Results for crystals of space group C2: mean nearest-neighbour distance, bulk modulus and shear modulus

We consider 10 crystals of space group C2. Their mean nearest-neighbour distance, bulk modulus and shear modulus were computed in UPET at the PET-MAD-S 1.6 level and are listed below. One column differs in kind. The mean atomic mass follows from the formula and is not a calculated result.

```
crystal      mean atomic mass (u)  mean nearest-neighbour distance (Å)  bulk modulus (GPa)  shear modulus (GPa)
Nb2WCN2                     68.28                               2.2098              270.15                196.9
Ta4RuOs3                   174.44                               2.6983              203.86                 91.9
TaNb3Ge2Se2                 95.36                               2.6176              158.02                 90.7
Ga3In2As2N3                 63.07                               2.1072              107.35                 55.4
Al5Sb2AsN2                  48.14                               2.1265               89.08                 46.2
Cd2Ge2As3P                  78.23                               2.4409               63.65                 30.0
Zn6Te4SeS                   84.48                               2.4967               52.21                 25.5
Al3InCd2Se8                 75.17                               2.4523               36.06                 20.1
AlInHgTe2S2                 94.53                               2.4562               31.91                 17.1
Ge2Se3S                     69.04                               2.3059               21.77                 14.5
```

The shear modulus and the bulk modulus put these crystals in one and the same order.